Computed effective electron mass and volume per atom of crystals of 5 elements

The table lists the effective electron mass and volume per atom of 15 crystals of 5 elements. I calculated all values with PBE in SIESTA.

| crystal | structure | electron mass (mₑ) | volume per atom (Å³) |
|---|---|---|---|
| Cs2Y2Cd2Te5Se | Amm2 | 0.365 | 37.398 |
| Cs2AlInBr4Cl2 | I4/mmm | 0.352 | 34.552 |
| Al4Ga2InAs6P | Cm | 0.076 | 24.237 |
| Bi3SbPClO4 | Cm | 0.309 | 19.483 |
| Cs2NaLiH4O4 | Cm | 0.501 | 17.579 |
| K2ZrAlBO6 | R3m | 0.509 | 14.505 |
| Hf2Si2GeSnN8 | Pm | 0.380 | 14.231 |
| BaCaHfTiO6 | F-43m | 0.631 | 13.394 |
| MgSc4ZnN4F4 | F-43m | 0.388 | 13.363 |
| KNaTaNbO6 | R3m | 0.544 | 12.916 |
| NaLiH4Cl2O2 | Cmcm | 0.459 | 12.790 |
| Mg3Si2Ge2SnN8 | P1 | 1.002 | 12.399 |
| NaLi2C3N3O3 | Cm | 0.650 | 12.351 |
| Mg3CdSi2Ge2N8 | P1 | 0.262 | 12.007 |
| Zn2AlGa2InO8 | C2/m | 0.226 | 11.251 |

I see no clear connection between the volume per atom and the effective electron mass of these crystals. The volume per atom is largest for Cs2Y2Cd2Te5Se (37.398 Å³) and smallest for Zn2AlGa2InO8 (11.251 Å³).

The volumes calculated with PBE tend to be slightly larger than measured, so the densities are slightly underestimated.